**Computed elastic constant C12, density and Debye temperature for crystals of space group P4mm that contain oxygen**

The following table gives calculated values for 12 crystals of space group P4mm that contain oxygen. The elastic constant C12, density and Debye temperature were computed with MACE-MPA-0, and all runs were performed with MACE 0.3.16.

```json
[
  {"crystal": "Th2PIO2", "C12 (GPa)": 22.43, "density (g/cm³)": 8.269, "elastic Debye temperature (K)": 237},
  {"crystal": "Ti2SnPbO6", "C12 (GPa)": 35.51, "density (g/cm³)": 5.902, "elastic Debye temperature (K)": 343},
  {"crystal": "LaYCu2Te2O2", "C12 (GPa)": 45.58, "density (g/cm³)": 6.749, "elastic Debye temperature (K)": 245},
  {"crystal": "Mg2ZnHgO4", "C12 (GPa)": 49.13, "density (g/cm³)": 6.642, "elastic Debye temperature (K)": 355},
  {"crystal": "CaNbNO2", "C12 (GPa)": 59.21, "density (g/cm³)": 4.286, "elastic Debye temperature (K)": 453},
  {"crystal": "Ba2TiPbO6", "C12 (GPa)": 78.02, "density (g/cm³)": 6.905, "elastic Debye temperature (K)": 396},
  {"crystal": "Mg2ZnCdO4", "C12 (GPa)": 79.54, "density (g/cm³)": 5.429, "elastic Debye temperature (K)": 444},
  {"crystal": "Mg2ZnCuO4", "C12 (GPa)": 83.07, "density (g/cm³)": 5.103, "elastic Debye temperature (K)": 551},
  {"crystal": "BaCaHf2O6", "C12 (GPa)": 98.21, "density (g/cm³)": 7.205, "elastic Debye temperature (K)": 376},
  {"crystal": "Sr2HfTiO6", "C12 (GPa)": 99.93, "density (g/cm³)": 6.177, "elastic Debye temperature (K)": 505},
  {"crystal": "MoTeO6", "C12 (GPa)": 175.02, "density (g/cm³)": 4.663, "elastic Debye temperature (K)": 598},
  {"crystal": "WTeO6", "C12 (GPa)": 197.11, "density (g/cm³)": 5.989, "elastic Debye temperature (K)": 590}
]
```

The table shows a tendency for elastic constant C12 and Debye temperature to increase together, though not without exceptions. This does not hold for BaCaHf2O6 and CaNbNO2. The elastic constant C12 is 98.21 GPa for BaCaHf2O6 and 59.21 GPa for CaNbNO2, while the Debye temperature is 376 K and 453 K, so the Debye temperature of BaCaHf2O6 is lower.